We calculate the outward shift of the neighbours and maximum gap near the Fermi level of 13 point defects in crystals that contain phosphorus with r2SCAN in VASP, and the following table reports the results.

| crystal | crystal structure | defect | mean outward shift of neighbours (Å) | max. gap near the Fermi level (eV) |
|---|---|---|---|---|
| Al5GaP6 | Cm | Al vacancy (site 3 of 5), cell of 35 atoms | 0.010 | 1.1 |
| In3Sb2P | Imm2 | In vacancy (next to 2 P and 2 Sb), cell of 29 atoms | -0.265 | 0.3 |
| LiZnP | half-Heusler | Li vacancy, cell of 23 atoms | -0.014 | 1.6 |
| GaAlP2 | P3m1 | P-on-Al antisite, cell of 36 atoms | 0.027 | 0.6 |
| AlGaIn2P4 | R3m | Ga-on-In antisite (site 2 of 2), cell of 32 atoms | -0.129 | 1.3 |
| BP | zinc blende | P vacancy, cell of 53 atoms | 0.155 | 0.7 |
| Ga5As3P2 | Imm2 | P vacancy, cell of 29 atoms | -0.171 | 0.4 |
| AlGa2InP4 | Amm2 | P-on-In antisite, cell of 32 atoms | -0.080 | 0.9 |
| NaCdP | P6_3mc | Na vacancy, cell of 23 atoms | -0.041 | 0.6 |
| ZnGeP2 | I-42d | P vacancy, cell of 31 atoms | 0.060 | 0.7 |
| NaSnP | P6_3mc | Na vacancy, cell of 23 atoms | 0.040 | 0.9 |
| Al6PN5 | Cm | Al vacancy (site 2 of 6), cell of 35 atoms | 0.206 | 1.0 |
| AlGaIn2AsP3 | Amm2 | P-on-As antisite, cell of 32 atoms | -0.058 | 1.2 |

For the outward shift of the neighbours, the Al vacancy in Al6PN5 marks the upper end of the table at 0.206 Å, and the In vacancy in In3Sb2P marks the lower end at -0.265 Å. Knowing the maximum gap near the Fermi level of a crystal in this table tells little about its outward shift of the neighbours. A mean outward shift of the neighbours of -0.133 Å characterizes the 4 crystals that contain indium, compared with 0.030 Å for the others.